For 8 crystals of space group P4_12_12, we calculated the band gaps. The calculations used PBE and were carried out in the unnamed plane-wave code. Unlike the other columns, the mean atomic mass is not a calculated value. It is read off the formula.

| crystal | band gap (eV) | mean atomic mass (u) |
|---|---|---|
| TeO2 | 2.90 | 53 |
| BAs | 0.00 | 43 |
| MgS | 2.84 | 28 |
| GaSb | 0.00 | 96 |
| BeTe | 1.33 | 68 |
| GaN | 1.18 | 42 |
| SiC | 0.57 | 20 |
| BeS | 2.43 | 21 |

Knowing the band gap of a crystal here says little about its mean atomic mass.